### Table of calculated density of states near the Fermi level and work function for films that contain copper

Calculations with PBE in PySCF were carried out for 7 films that contain copper. The table gives the resulting density of states near the Fermi level and work function. The geometries were taken from an earlier relaxation carried out with PBEsol.

```
crystal           crystal structure                     film  DOS within 0.2 eV of the Fermi level (states/eV per atom)  work function (eV)
Al4Cu(001)                     I4/m                    3.9 Å                                                        0.8               4.291
CuSn(11-20)               NiAs type                    4.1 Å                                                        0.5               4.588
Al5Cu7Sn2(11-20)                  –  10 Å, Sn at the surface                                                        0.2               4.224
CuAu2(0001)                   P-3m1                   19.9 Å                                                        0.3               4.850
Co3Cu2Si4(111)                    –   9 Å, Cu at the surface                                                        0.4               4.369
AlCu(11-20)                       –  10 Å, Al at the surface                                                        0.3               4.026
Cu3Sn(100)                     Pmmn                    6.4 Å                                                        0.4               4.688
```

In this table, the density of states near the Fermi level shows no clear dependence on the work function. The 3 crystals that contain aluminium have a mean work function of 4.180 eV, compared with 4.624 eV for the remaining ones. At the two ends of the range in work function are AlCu(11-20), with 4.026 eV, and CuAu2(0001), with 4.850 eV.